### Calculated change in volume per atom, distance to the site's neighbours, density of states near the Fermi level and substitution energy for point defects in crystals that contain iron

The table summarizes the change in volume per atom, distance to the site's neighbours, density of states near the Fermi level and substitution energy computed for 9 point defects in crystals that contain iron, using the PBEsol method as implemented in Quantum ESPRESSO 7.5.

```
crystal,crystal structure,defect,change in volume (%),mean distance to neighbours (Å),DOS within 0.4 eV of the Fermi level (states/eV per atom),substitution energy (eV)
FeCo2Si,Heusler,"Sb-doped, cell of 32 atoms",2.5,2.516,1.082,2.347
Fe3Ni,Fm-3m,"Ag-doped, cell of 32 atoms",1.8,2.528,1.015,1.560
FeCo,CsCl type,"Ru-doped, cell of 32 atoms",1.1,2.480,0.848,0.738
Fe7Co,Im-3m,"Ru-doped, cell of 32 atoms",1.0,2.468,0.820,0.624
BaFe2AsP,I4mm,"K-doped, cell of 25 atoms",-0.2,3.603,0.756,1.467
CaFe2As2,I4/mmm,"P-doped, cell of 25 atoms",-1.2,2.166,0.613,-0.942
NaFeAs,P4/nmm,"Co-doped, cell of 24 atoms",0.1,2.325,0.524,-0.338
CrFeB4,P-6m2,"Co-doped, cell of 24 atoms",0.2,2.086,0.471,0.369
LiFeP,P4/nmm,"Cl-doped, cell of 24 atoms",-0.2,2.147,0.419,1.505
```

In most cases, the change in volume per atom is larger where the density of states near the Fermi level is higher. This tendency is not followed by K-doped BaFe2AsP and Co-doped CrFeB4. Although the density of states near the Fermi level of K-doped BaFe2AsP is higher (0.756 states/eV per atom against 0.471 states/eV per atom), its change in volume per atom of -0.2 % is smaller than the 0.2 % of Co-doped CrFeB4. The largest change in volume per atom is found for Sb-doped FeCo2Si (2.5 %), the smallest for P-doped CaFe2As2 (-1.2 %). Averaged over the 3 crystals that contain arsenic, the change in volume per atom amounts to -0.4 %. The average over the rest of the table is 1.1 %. The defects are treated as neutral, and their energies refer to atoms exchanged with the pure elements.